## Films that contain silver: mean nearest-neighbour distance and density of states near the Fermi level

For 14 films that contain silver, the mean nearest-neighbour distance and density of states near the Fermi level were calculated with PBEsol. The calculations were done in GPAW. The table shows the results.

\begin{tabular}{lrrrr}
\hline
crystal & crystal structure & film & mean nearest-neighbour distance (Å) & DOS within 0.2 eV of the Fermi level (states/eV per atom) \\
\hline
GaCoAgSb(100) & Pmn2\_1 & 4.7 Å & 2.4591 & 1.15 \\
AgRu(11-20) & WC type & 5.4 Å & 2.5112 & 1.19 \\
NiCu3Ag2(100) & C2/m & 4.0 Å & 2.5165 & 0.49 \\
AlCuAg2(010) & Cm & 5.9 Å & 2.5212 & 0.27 \\
CuAg(001) & P4/nmm & 7.2 Å & 2.5754 & 0.31 \\
AgIrRu2(110) & – & 8 Å, Ag at the surface & 2.6146 & 1.22 \\
Li3Ag2(11-20) & – & 8 Å, Ag at the surface & 2.6328 & 0.34 \\
Al3Ag2(110) & – & 7 Å, Ag at the surface & 2.6931 & 0.34 \\
LiInAgPd(110) & F-43m & 6.8 Å & 2.7032 & 0.54 \\
AgAuCl2(001) & – & 11 Å, Au at the surface & 2.7240 & 0.14 \\
Li2InAg(110) & F-43m & 9.2 Å & 2.7358 & 0.30 \\
Ca2AgGe(010) & Amm2 & 3.9 Å & 2.7756 & 0.63 \\
ScAg(110) & – & 10 Å, Sc at the surface & 2.8292 & 1.07 \\
Hf2Ag(001) & I4/mmm & 5.9 Å & 2.9197 & 2.10 \\
\hline
\end{tabular}

There is no obvious pattern linking the mean nearest-neighbour distance to the density of states near the Fermi level in these data. The mean nearest-neighbour distance of AgIrRu2(110) (2.6146 Å) is almost equal to that of Li3Ag2(11-20) (2.6328 Å). Yet the density of states near the Fermi level differs clearly, with 1.22 states/eV per atom for AgIrRu2(110) and 0.34 states/eV per atom for Li3Ag2(11-20).